For 14 crystals of space group Imm2 that contain tellurium, the table gives the lattice parameters a as calculated with PBE+D3(BJ). The calculations were run in VASP 6.6.1. The mean atomic mass is taken from the formula of each crystal and does not come from the calculations.

| crystal | a (Å) | mean atomic mass (u) |
|---|---|---|
| Mo2TeS3 | 3.229 | 69.3 |
| TaWTeSe3 | 3.408 | 121.6 |
| W2TeS3 | 3.234 | 98.6 |
| ReWTeSe3 | 3.385 | 122.4 |
| Mo2TeSe3 | 3.333 | 92.7 |
| Nb2TeS3 | 3.320 | 68.3 |
| WMoTeS3 | 3.235 | 83.9 |
| VTeBrCl | 3.261 | 73.5 |
| V2TeS3 | 3.133 | 54.3 |
| W2TeSe3 | 3.335 | 122.0 |
| WMoTeSe3 | 3.336 | 107.4 |
| In2Te3 | 4.370 | 122.5 |
| WMoTe2Se2 | 3.389 | 115.5 |
| Re2TeS3 | 3.122 | 99.4 |

- Of the crystals in the table, In2Te3 has the largest lattice parameter a, at 4.370 Å, and Re2TeS3 has the smallest, at 3.122 Å.
- Across most of the table, the crystals with a higher mean atomic mass are also the ones with a larger lattice parameter a.
- Nb2TeS3 and Re2TeS3 are one counterexample. The mean atomic mass of Re2TeS3 (99.4 u) is higher than that of Nb2TeS3 (68.3 u), but the lattice parameter a of Re2TeS3 (3.122 Å) is smaller than that of Nb2TeS3 (3.320 Å).
- A similar mean atomic mass does not mean a similar lattice parameter a here. The mean atomic mass is 121.6 u for TaWTeSe3 and 122.5 u for In2Te3, while the lattice parameter a is 3.408 Å and 4.370 Å.